All values in the table were calculated with PBEsol using Quantum ESPRESSO. They cover the formation energy and mean nearest-neighbour distance of 13 crystals that contain titanium. Some of the crystals exist only on paper. The calculations do not settle which can be made.

```
crystal,formation energy (eV/atom),mean nearest-neighbour distance (Å)
ZrTiO4 (I4_1/a),-3.34,1.89
SrTi2PbO6 (I4mm),-2.84,2.03
Sr2HfTiO6 (P4mm),-3.35,2.08
HfTi2N3 (C2/m),-1.95,2.10
Ba2TiPbO6 (P4/mmm),-2.45,2.18
Ti6AlSiC4 (P-6m2),-0.89,2.20
Ti2V3Ge3 (P6_3/mcm),-0.43,2.49
Ti3Cu (Pm-3n),-0.09,2.53
TiZn2Co (Heusler),-0.14,2.55
TiTa2Si6 (C222),-0.63,2.55
Ti4PdPt3Sn4 (P-43m),-0.80,2.65
Ti4GaSn (P-3m1),-0.41,2.66
Ti2Al6CuPt3 (Cmmm),-0.68,2.69
```

Across the table, mean nearest-neighbour distance and formation energy largely rise together. The trend does not hold for Ti2Al6CuPt3 compared with Ti3Cu. With a mean nearest-neighbour distance of 2.69 Å against 2.53 Å, Ti2Al6CuPt3 still has the lower formation energy, −0.68 eV/atom against −0.09 eV/atom.

Ti4PdPt3Sn4 and Ti2V3Ge3 also depart from the trend. The mean nearest-neighbour distance of Ti4PdPt3Sn4 is larger, 2.65 Å compared with 2.49 Å, but its formation energy of −0.80 eV/atom is lower than the −0.43 eV/atom of Ti2V3Ge3. Ti2Al6CuPt3 has the largest mean nearest-neighbour distance in the table (2.69 Å), and ZrTiO4 has the smallest mean nearest-neighbour distance (1.89 Å).